### The density, volume per atom and effective hole mass of crystals of space group Cmmm that contain oxygen

Below, the density, volume per atom and effective hole mass of 6 crystals of space group Cmmm that contain oxygen are shown. These values were obtained from rev-vdW-DF2 calculations in CP2K.

```
crystal  density (g/cm³)  volume per atom (Å³)  hole mass (mₑ)
Ti3GeO8              4.6                 10.35            2.06
Si3GeO8              4.7                  8.41            1.34
SnSiO4               5.7                 10.18            1.56
GeSn3O8              6.4                 11.96            1.63
Ta2O5                7.6                 13.73            2.03
Hf3GeO8              8.7                 11.71            1.91
```

The density and the volume per atom tend to rise together. A higher density is mostly found with a larger volume per atom. Against this tendency, the volume per atom of Si3GeO8 (8.41 Å³) is smaller than that of Ti3GeO8 (10.35 Å³), although Si3GeO8 has a higher density (4.7 g/cm³ against 4.6 g/cm³).

Density is the mean atomic mass divided by the volume per atom. With the mass in u and the volume in Å³, the quotient is multiplied by 1.6605 to give g/cm³. Of all entries, the density of Hf3GeO8 is highest (8.7 g/cm³). That of Ti3GeO8 is lowest (4.6 g/cm³).